Calculated values of minimum direct gap, effective electron mass, mean nearest-neighbour distance and density are given for 9 crystals that contain oxygen. All calculations were carried out in VASP 6.6.1 at the r2SCAN level.

<table>
<tr><th>crystal</th><th>structure</th><th>minimum direct gap (eV)</th><th>electron mass (mₑ)</th><th>mean nearest-neighbour distance (Å)</th><th>density (g/cm³)</th></tr>
<tr><td>Rb2ZnSeSO6</td><td>R-3m</td><td>4.60</td><td>0.60</td><td>1.92</td><td>4.36</td></tr>
<tr><td>BaSr2Zr3O9</td><td>P-3m1</td><td>4.03</td><td>0.51</td><td>2.25</td><td>5.58</td></tr>
<tr><td>Mg5Zn2O7</td><td>Immm</td><td>3.55</td><td>0.35</td><td>2.10</td><td>4.60</td></tr>
<tr><td>SnSiO4</td><td>I4_1md</td><td>3.26</td><td>0.30</td><td>1.81</td><td>5.85</td></tr>
<tr><td>LuInO3</td><td>R-3c</td><td>1.91</td><td>0.30</td><td>2.07</td><td>8.06</td></tr>
<tr><td>InAgSi2O6</td><td>I-42m</td><td>1.76</td><td>0.39</td><td>1.91</td><td>6.79</td></tr>
<tr><td>Mg2Bi2O7</td><td>C2/m</td><td>1.05</td><td>0.24</td><td>2.01</td><td>5.93</td></tr>
<tr><td>Sb2O3</td><td>P-3m1</td><td>0.97</td><td>0.26</td><td>2.24</td><td>6.91</td></tr>
<tr><td>Cd2SnO4</td><td>Imma</td><td>0.82</td><td>0.20</td><td>2.12</td><td>6.84</td></tr>
</table>

In general, the density is lower where the minimum direct gap is larger. Compare LuInO3 and Mg2Bi2O7: the minimum direct gap is larger for LuInO3 (1.91 eV against 1.05 eV), whereas the density of LuInO3 is higher (8.06 g/cm³ against 5.93 g/cm³). This does not follow the tendency. The densities range from 4.36 g/cm³ for Rb2ZnSeSO6 to 8.06 g/cm³ for LuInO3.